Here we look at 7 crystals of space group Pmma. Their minimum optical phonon frequency, maximum zone-centre phonon frequency without LO shift and density of states near the Fermi level were calculated with PBE in VASP 6.6.1 and are given in the table. The mean atomic mass in the table is not a result of the calculations. It follows directly from the formula.

| crystal | mean atomic mass (u) | min. optical phonon at Γ (cm⁻¹) | max. phonon at Γ, no LO shift (cm⁻¹) | DOS within 0.2 eV of the Fermi level (states/eV per atom) |
|---|---|---|---|---|
| ZnPb | 136 | 31 | 144 | 0.4 |
| PtW | 189 | 86 | 178 | 0.7 |
| AgMo | 102 | -115 | 194 | 0.9 |
| TiPd | 77 | 75 | 234 | 1.2 |
| CuRh | 83 | 101 | 241 | 1.2 |
| InNi2Sb | 88 | 60 | 246 | 0.5 |
| TiCu | 56 | 100 | 264 | 1.1 |

As a rule of thumb for this table, the mean atomic mass is lower in crystals whose density of states near the Fermi level is higher. CuRh and TiCu go against this. Although CuRh has the higher density of states near the Fermi level of the two, 1.2 states/eV per atom against 1.1 states/eV per atom, its mean atomic mass is higher, 83 u against 56 u. In the table, a negative phonon frequency stands for an imaginary one. An imaginary frequency means that the structure is not stable in this form.